## A comparison of minimum optical phonon frequency, formation energy and maximum zone-centre phonon frequency without LO shift among crystals that contain tin

Using PET-OMAD-S calculations run in UPET 0.3.1, the minimum optical phonon frequency, formation energy and maximum zone-centre phonon frequency without LO shift were determined for 9 crystals that contain tin. The results are shown below. Of the quantities in the table, the mean atomic mass is the one that follows from the formula rather than from a calculation.

| crystal | min. optical phonon at Γ (cm⁻¹) | mean atomic mass (u) | formation energy (eV/atom) | max. phonon at Γ, no LO shift (cm⁻¹) |
|---|---|---|---|---|
| MgSn2S3 (Immm) | −56 | 59.65 | −0.76 | 242.80 |
| Cs2Sn2Br3Cl3 (P-4m2) | −55 | 84.93 | −1.40 | 199.76 |
| InAuSn (Amm2) | 27 | 143.50 | −0.20 | 143.06 |
| In2AuSn2 (I4/mmm) | 32 | 132.81 | −0.05 | 115.98 |
| Ag5AuSn2 (Pmm2) | 34 | 121.72 | −0.06 | 154.07 |
| HfCdAu2Sn2 (R3m) | 37 | 153.71 | −0.28 | 154.27 |
| Ge3Sn (P-4m2) | 54 | 84.15 | 0.04 | 255.42 |
| Ag2HgSn (F-43m) | 68 | 133.76 | 0.09 | 99.32 |
| SrSi2Sn2 (P-3m1) | 79 | 76.24 | −0.16 | 262.33 |

On the whole, the formation energy follows the minimum optical phonon frequency, with crystals of higher minimum optical phonon frequency mostly showing a higher formation energy. Comparing HfCdAu2Sn2 with In2AuSn2 shows a departure from the tendency: HfCdAu2Sn2 has the higher minimum optical phonon frequency (37 cm⁻¹ versus 32 cm⁻¹) but the lower formation energy (−0.28 eV/atom versus −0.05 eV/atom). The same kind of departure appears for SrSi2Sn2 and Ge3Sn. The minimum optical phonon frequency is higher for SrSi2Sn2 than for Ge3Sn (79 cm⁻¹ and 54 cm⁻¹), and yet the formation energy of SrSi2Sn2 is lower (−0.16 eV/atom, compared with 0.04 eV/atom). MgSn2S3 and Cs2Sn2Br3Cl3 have almost the same minimum optical phonon frequency, −56 cm⁻¹ and −55 cm⁻¹, yet their values of the formation energy differ clearly, at −0.76 eV/atom and −1.40 eV/atom. The two ends of the range in formation energy are marked by Ag2HgSn, with 0.09 eV/atom, and by Cs2Sn2Br3Cl3, with −1.40 eV/atom. In the table of phonon frequencies, a negative value stands for an imaginary frequency. Such a mode indicates that the structure is not stable in this form.